This page collects calculated values of defect formation energy, maximum gap near the Fermi level and outward shift of the neighbours for 9 point defects in crystals that contain nitrogen. All calculations were carried out in VASP 6.6.1 with PBEsol.

```
crystal     crystal structure                                                     defect  defect formation energy (eV)  max. gap near the Fermi level (eV)  mean outward shift of neighbours (Å)
Al2GaInN4                  Pm                 Al vacancy (site 2 of 2), cell of 31 atoms                           9.1                                1.46                                  0.28
Ga5InN6                  P3m1                 Ga vacancy (site 2 of 5), cell of 35 atoms                           7.6                                1.12                                  0.29
Sc3InN4                I4/mmm                               In vacancy, cell of 31 atoms                           4.6                                0.49                                  0.07
Sc3AlN4                  C2/m        N vacancy (next to 2 Al and 4 Sc), cell of 47 atoms                           3.2                                0.44                                  0.08
Sc2Al3InN6                 Cm  N vacancy (next to 2 Al, 2 In and 2 Sc), cell of 35 atoms                           2.9                                1.10                                  0.02
Ge3Sn3N8                 R-3m                        Sn-on-Ge antisite, cell of 28 atoms                           0.6                                0.86                                  0.10
AlBN2                     R3m                         B-on-Al antisite, cell of 52 atoms                          -0.2                                3.06                                 -0.20
AlGa2BN4                   Pm          Al-on-Ga antisite (site 2 of 2), cell of 32 atoms                          -1.7                                2.59                                 -0.05
Si2GeN4                    Cc                        Si-on-Ge antisite, cell of 28 atoms                          -2.4                                3.41                                 -0.09
```

Among the crystals listed, the Al vacancy in Al2GaInN4 has the highest defect formation energy, at 9.1 eV, while the Si-on-Ge antisite in Si2GeN4 has the lowest, at -2.4 eV. Taken as a whole, the entries with a larger outward shift of the neighbours also show a higher defect formation energy in most cases. One departure concerns the Sn-on-Ge antisite in Ge3Sn3N8 and the In vacancy in Sc3InN4. The outward shift of the neighbours is 0.10 Å for the Sn-on-Ge antisite in Ge3Sn3N8 and 0.07 Å for the In vacancy in Sc3InN4, while the defect formation energy is 0.6 eV and 4.6 eV respectively, so the defect formation energy of the Sn-on-Ge antisite in Ge3Sn3N8 is lower despite the larger outward shift of the neighbours. For the 4 entries that contain indium, the defect formation energy averages 6.0 eV. The corresponding mean for the other entries is -0.1 eV. Only neutral defects are treated, and the energies assume that atoms are exchanged with the pure elements.